The table collects PBEsol results from the unnamed code for the mean nearest-neighbour distance and surface energy of 10 films that contain tin.

```
crystal          crystal structure    film  mean nearest-neighbour distance (Å)  surface energy (J/m²)
BeSnP2(110)                  I-42d   3.8 Å                                 2.19                   0.83
Si2Ge4Sn3C(100)               Imm2   6.0 Å                                 2.28                   0.85
Ni3Sn2(100)                   Pnma   3.5 Å                                 2.49                   1.50
BeSnSb2(110)                 I-42d  19.2 Å                                 2.52                   0.72
CuAuSn(100)                 I4/mmm   6.1 Å                                 2.64                   0.96
CuAg2Sn(100)                P2_1/m   4.9 Å                                 2.68                   0.79
CdSnSb2(11-20)                 R3m   4.6 Å                                 2.75                   0.35
AuSn4(001)                    Ccce   9.8 Å                                 2.77                   0.58
In3Au2Sn(10-11)               R-3m   8.0 Å                                 2.78                   0.71
Cs2SnI6(111)                 Fm-3m   6.7 Å                                 3.09                   0.06
```

The data show a broad trend in which the mean nearest-neighbour distance is smaller where the surface energy is higher. Ni3Sn2(100) departs from this trend: its surface energy is higher than that of BeSnP2(110) (1.50 J/m² against 0.83 J/m²), yet its mean nearest-neighbour distance is larger (2.49 Å against 2.19 Å). In3Au2Sn(10-11) and CdSnSb2(11-20) form a further counterexample. Although In3Au2Sn(10-11) has the higher surface energy (0.71 J/m² versus 0.35 J/m²), it has a larger mean nearest-neighbour distance, with 2.78 Å against 2.75 Å for CdSnSb2(11-20).